## Calculated density of states near the Fermi level, outward shift of the neighbours and maximum atomic spin moment of point defects in crystals that contain manganese

The table below lists the density of states near the Fermi level, outward shift of the neighbours and maximum atomic spin moment of 15 point defects in crystals that contain manganese, all of which were calculated with PBE in the unnamed code.

| crystal | crystal structure | defect | DOS within 0.4 eV of the Fermi level (states/eV per atom) | mean outward shift of neighbours (Å) | max. spin moment of an atom (μB) |
|---|---|---|---|---|---|
| MnTe | NiAs type | Te vacancy, cell of 35 atoms | 0.376 | 0.32 | 4.054 |
| MnHg | CsCl type | Mn vacancy, cell of 31 atoms | 0.630 | -0.13 | 3.980 |
| MnZnPd4 | P2_1/m | Mn-on-Pd antisite (next to 2 Mn, 8 Pd and 3 Zn), cell of 24 atoms | 0.410 | -0.01 | 3.905 |
| MnAu2 | I4/mmm | Au-on-Mn antisite, cell of 27 atoms | 0.397 | 0.04 | 3.878 |
| MnPt3 | Cu3Au type | Mn vacancy, cell of 31 atoms | 0.889 | -0.03 | 3.838 |
| MnFe7N2 | P4/mmm | N vacancy, cell of 39 atoms | 1.017 | -0.10 | 3.590 |
| Zr6MnTe2 | P-62m | Mn-on-Te antisite, cell of 27 atoms | 1.005 | -0.06 | 3.248 |
| MnIn2FeO6 | P-6m2 | O vacancy (next to 3 Fe), cell of 29 atoms | 0.281 | 0.20 | 3.149 |
| MnFe2Co6Si3 | I4/mmm | Mn-on-Co antisite (next to 2 Fe, 2 Mn and 4 Si), cell of 24 atoms | 0.563 | -0.01 | 2.941 |
| VMnO4 | Pmn2_1 | O vacancy (next to 2 Mn and 1 V), cell of 23 atoms | 0.396 | 0.11 | 2.789 |
| MnFeNi | I4mm | Ni-on-Mn antisite, cell of 54 atoms | 1.147 | -0.01 | 2.615 |
| Mn3P2 | C2/m | Mn vacancy (11-fold site), cell of 29 atoms | 0.859 | -0.01 | 2.414 |
| MnNiP | P-62m | P-on-Mn antisite, cell of 27 atoms | 0.655 | 0.03 | 2.254 |
| TiMn2B6 | R-3m | B vacancy, cell of 35 atoms | 0.407 | -0.04 | 2.074 |
| Mn2HN | R-3m | N vacancy, cell of 27 atoms | 0.658 | 0.01 | 1.806 |

In most cases, the crystals with a larger outward shift of the neighbours are the ones whose density of states near the Fermi level is lower, so the two properties tend to change in opposite directions. An example that breaks the trend is the Ni-on-Mn antisite in MnFeNi, whose outward shift of the neighbours of -0.01 Å is larger than the -0.13 Å of the Mn vacancy in MnHg, but whose density of states near the Fermi level of 1.147 states/eV per atom is higher than the 0.630 states/eV per atom of the Mn vacancy in MnHg. The two ends of the range of density of states near the Fermi level are the Ni-on-Mn antisite in MnFeNi, with the highest density of states near the Fermi level of 1.147 states/eV per atom, and the O vacancy in MnIn2FeO6, with the lowest density of states near the Fermi level of 0.281 states/eV per atom.